We calculate mean nearest-neighbour distance and formation energy for 6 crystals of space group P-3m1 with LDA, running Quantum ESPRESSO, and list the results below.

| crystal | mean nearest-neighbour distance (Å) | formation energy (eV/atom) |
|---|---|---|
| InAg2Au | 2.8352 | 0.0161 |
| CuAg5Sn6 | 2.7103 | -0.0238 |
| TiAl | 2.7463 | -0.1570 |
| TaBrN | 2.3028 | -0.7792 |
| Sc5GaN6 | 2.1881 | -2.0170 |
| Na3TaSb2O9 | 2.1018 | -2.1770 |

We see a general tendency for a higher formation energy to go with a larger mean nearest-neighbour distance. CuAg5Sn6 and TiAl do not fit the tendency. With the higher formation energy (-0.0238 eV/atom against -0.1570 eV/atom), CuAg5Sn6 still has the smaller mean nearest-neighbour distance (2.7103 Å against 2.7463 Å). The formation energy spans from -2.1770 eV/atom for Na3TaSb2O9 to 0.0161 eV/atom for InAg2Au.